## Longitudinal speed of sound and formation energy for crystals of two elements

For each of 14 crystals of two elements, the table gives longitudinal speed of sound and formation energy. These are MACE-MPA-0 results obtained with MACE 0.3.16.

| crystal | longitudinal speed of sound (km/s) | formation energy (eV/atom) |
|---|---|---|
| SiO2 (P6_222) | 8.9 | -2.969 |
| VN (rock salt) | 8.1 | -1.041 |
| LaHg (CsCl type) | 2.7 | -0.506 |
| ZrPt8 (I4/mmm) | 4.2 | -0.493 |
| PdO2 (I4_1/amd) | 5.6 | -0.319 |
| Al2Co (antifluorite) | 6.4 | -0.294 |
| Ga4Co (Im-3m) | 4.8 | -0.202 |
| Rh3Mo (Cu3Au type) | 6.7 | -0.191 |
| Mg4Ni3 (C2/m) | 5.0 | -0.058 |
| Fe2Ni5 (C2/m) | 5.9 | -0.040 |
| Co4Ni3 (I4/mmm) | 6.3 | -0.001 |
| TcW3 (Pm-3n) | 5.4 | 0.065 |
| Si5Sn (P2/m) | 6.3 | 0.083 |
| CuRu (P3m1) | 5.5 | 0.222 |

No clear connection between formation energy and longitudinal speed of sound is apparent here. Formation energy ranges from -2.969 eV/atom for SiO2 to 0.222 eV/atom for CuRu.